I used the unnamed code with PBE to calculate the distance to the site's neighbours and change in volume per atom of the 9 point defects in crystals that contain nitrogen in this table.

```
crystal     crystal structure                                                                defect  mean distance to neighbours (Å)  change in volume (%)
InAlN2                   P3m1  Cd-doped, +1.5% biaxial strain in the (0001) plane, cell of 36 atoms                             2.22                  0.51
Al2Ga3InN6              P-4m2                                            Sc-doped, cell of 48 atoms                             2.08                 -0.44
In2AsN                    R3m                      12.5% Cd, −2% biaxial strain in the (0001) plane                             2.36                  0.53
ScN                 rock salt                                                              6.25% Ti                             2.17                 -1.41
TaNb2N3                    Cm                                                               16.7% W                             2.21                 -0.37
ScGa2N3                P6_3mc                                            Si-doped, cell of 48 atoms                             2.40                  2.76
HfTaCr4N6                P3m1                                                                25% Ru                             2.29                  3.18
TaMoCN                   P3m1                                                               12.5% O                             2.29                  0.50
Ta3NbN4                  Cmm2                                                               6.25% S                             2.35                  2.64
```

Sorting by distance to the site's neighbours roughly sorts by change in volume per atom too, since larger distances to the site's neighbours tend to come with larger changes in volume per atom. An exception is In2AsN with 12.5% Cd: its distance to the site's neighbours is larger than that of HfTaCr4N6 with 25% Ru (2.36 Å against 2.29 Å), yet its change in volume per atom is smaller (0.53 % against 3.18 %). Similar distance to the site's neighbours does not mean similar change in volume per atom here: In2AsN with 12.5% Cd (2.36 Å, 0.53 %) and Ta3NbN4 with 6.25% S (2.35 Å, 2.64 %). The distance to the site's neighbours ranges from 2.08 Å for Sc-doped Al2Ga3InN6 to 2.40 Å for Si-doped ScGa2N3.